We calculate the density and mean nearest-neighbour distance of 7 crystals that contain antimony with r2SCAN, running VASP, and collect the results in this table. The calculations do not produce the mean atomic mass. We compute it from the formula.

```
crystal     structure  density (g/cm³)  mean nearest-neighbour distance (Å)  mean atomic mass (u)
K2NbSbO6         Amm2            5.095                               2.1191                  38.9
AlGa2InSb4     P222_1            6.504                               2.8417                  96.0
Ga2In3Sb5          Cm            5.570                               2.7296                 109.3
Ag3SbTe4         C2/m            7.388                               2.8633                 119.5
AlGaTl4Sb6         Pm            6.605                               2.7662                 137.1
AlIn6Sb7          R3m            5.410                               2.8001                 112.0
FeSbO2F2         C2/c            5.225                               1.9645                  41.3
```

Crystals with a higher density mostly have a higher mean atomic mass as well. Compare AlGa2InSb4 with AlIn6Sb7: AlGa2InSb4 has a higher density (6.504 g/cm³ against 5.410 g/cm³), and still its mean atomic mass is lower (96.0 u against 112.0 u). The atoms of AlIn6Sb7 occupy 34.383 Å³ each, compared with 24.518 Å³ for AlGa2InSb4. This larger volume per atom outweighs the heavier atoms and makes AlIn6Sb7 the less dense of the two.